## Point defects in crystals that contain manganese: maximum atomic spin moment and density of states near the Fermi level

Calculated with PBE in VASP, the maximum atomic spin moment and density of states near the Fermi level of 11 point defects in crystals that contain manganese are set out below.

```
crystal,crystal structure,defect,max. spin moment of an atom (μB),DOS within 0.4 eV of the Fermi level (states/eV per atom)
MnNi3,Cu3Au type,"Cr-doped, cell of 32 atoms",3.3,1.061
Mn2P,P-62m,"Te-doped, cell of 27 atoms",2.8,0.872
Mn2HgSn,Pmmm,"Zn-doped, cell of 32 atoms",3.5,0.683
MnFe2Co6Si3,I4/mmm,"Mn-on-Co antisite (next to 2 Fe, 2 Mn and 4 Si), cell of 24 atoms",3.0,0.581
MnBe4Ru,P6_3mc,"Ru-on-Mn antisite, cell of 36 atoms",2.5,0.483
MnGa4,Im-3m,"Ga interstitial, cell of 31 atoms",1.6,0.405
MnTe,NiAs type,"Te vacancy, cell of 35 atoms",4.0,0.380
TiMn2B6,R-3m,"Mn vacancy, cell of 35 atoms",2.2,0.367
MnGa2S4,–,"Cu-doped, sheet, cell of 28 atoms",3.8,0.290
MnCrTl2Cl6,P4/mmm,16.7% O,4.3,0.254
HfMnBe24,C2/m,"Be vacancy (site 3 of 10), cell of 25 atoms",2.3,0.225
```

There is no evident connection here between maximum atomic spin moment and density of states near the Fermi level.